## Longitudinal speed of sound and Young's modulus of crystals of space group C2

For 8 crystals of space group C2, the longitudinal speed of sound and Young's modulus were calculated with MACE-MPA-0 using MACE. The results are given in the table.

| crystal | longitudinal speed of sound (km/s) | Young's modulus (GPa) |
|---|---|---|
| SrAg4PbO4 | 2.7 | 30.21 |
| MgCdSi2As2P2 | 5.5 | 71.36 |
| LuTaO4 | 4.9 | 157.48 |
| MgGe2SnO7 | 6.4 | 131.37 |
| Na2AlGaSi4O12 | 7.8 | 177.40 |
| Li2Ga2TeS3 | 4.2 | 48.09 |
| CaCu2GeSe2S2 | 3.8 | 30.28 |
| GaWP | 4.9 | 181.39 |

Of the crystals in the table, Na2AlGaSi4O12 has the highest longitudinal speed of sound (7.8 km/s) and SrAg4PbO4 the lowest longitudinal speed of sound (2.7 km/s). Crystals with a higher longitudinal speed of sound tend to have a higher Young's modulus, although not without exception. Although the longitudinal speed of sound of MgGe2SnO7 (6.4 km/s) is higher than that of GaWP (4.9 km/s), the Young's modulus of MgGe2SnO7 (131.37 GPa) is lower than that of GaWP (181.39 GPa).